### Table of calculated band gap, mean nearest-neighbour distance, density and maximum atomic spin moment: crystals of space group P-3m1 that contain oxygen

The table reports band gap, mean nearest-neighbour distance, density and maximum atomic spin moment for 10 crystals of space group P-3m1 that contain oxygen. These values were not measured but calculated, with PBE in VASP 6.6.1.

| crystal | band gap (eV) | mean nearest-neighbour distance (Å) | density (g/cm³) | max. spin moment of an atom (μB) |
|---|---|---|---|---|
| Gd2SO2 | 2.048 | 2.4337 | 7.250 | 6.8 |
| Eu2O3 | 0.000 | 2.3442 | 7.933 | 6.1 |
| ScFeAu2O4 | 0.000 | 2.0637 | 8.592 | 4.0 |
| FeNi2O3 | 0.000 | 2.1229 | 6.324 | 3.7 |
| YScV2O6 | 0.000 | 2.0230 | 4.591 | 1.5 |
| ScNiAu2O4 | 0.000 | 2.0519 | 8.979 | 0.9 |
| Na2CoNiO4 | 0.000 | 2.0697 | 4.750 | 0.8 |
| CdCu2GeO4 | 0.000 | 1.9069 | 5.656 | 0.2 |
| Cu2HgSiO4 | 0.000 | 1.9216 | 6.894 | 0.2 |
| Cr2MoO9 | 0.000 | 1.8202 | 3.817 | 0.1 |

Values of the mean nearest-neighbour distance range from 1.8202 Å for Cr2MoO9 to 2.4337 Å for Gd2SO2. Crystals with a larger maximum atomic spin moment tend to have a larger mean nearest-neighbour distance as well. Counter to the trend, YScV2O6 shows a mean nearest-neighbour distance of 2.0230 Å, which is smaller than the 2.0697 Å found for Na2CoNiO4, even though YScV2O6 has the larger maximum atomic spin moment (1.5 μB against 0.8 μB).